### Data on point defects in crystals that contain rhodium: density of states near the Fermi level and maximum atomic spin moment

This table collects calculated density of states near the Fermi level and maximum atomic spin moment for 6 point defects in crystals that contain rhodium, obtained with r2SCAN as implemented in VASP.

| crystal | crystal structure | defect | DOS within 0.4 eV of the Fermi level (states/eV per atom) | max. spin moment of an atom (μB) |
|---|---|---|---|---|
| Rh | fcc | 3.7% Fe | 1.31 | 3.3 |
| Rh2WO6 | P4_2/mnm | Cr-doped, cell of 36 atoms | 0.25 | 2.3 |
| K2RhF6 | P-3m1 | H interstitial, cell of 28 atoms | 0.25 | 0.6 |
| Al2CoRh | P4/mmm | 12.5% Pd | 0.27 | 0.8 |
| AlRh | CsCl type | 25% Mo | 0.63 | 1.5 |
| CrRh3 | Cu3Au type | Mo-doped, cell of 32 atoms | 1.00 | 2.9 |

On the whole, the maximum atomic spin moment follows the density of states near the Fermi level, with a higher density of states near the Fermi level usually accompanied by a larger maximum atomic spin moment. One case against the tendency: Al2CoRh with 12.5% Pd, with a higher density of states near the Fermi level than Cr-doped Rh2WO6 (0.27 states/eV per atom against 0.25 states/eV per atom), has a maximum atomic spin moment of 0.8 μB, which is smaller than the 2.3 μB of Cr-doped Rh2WO6.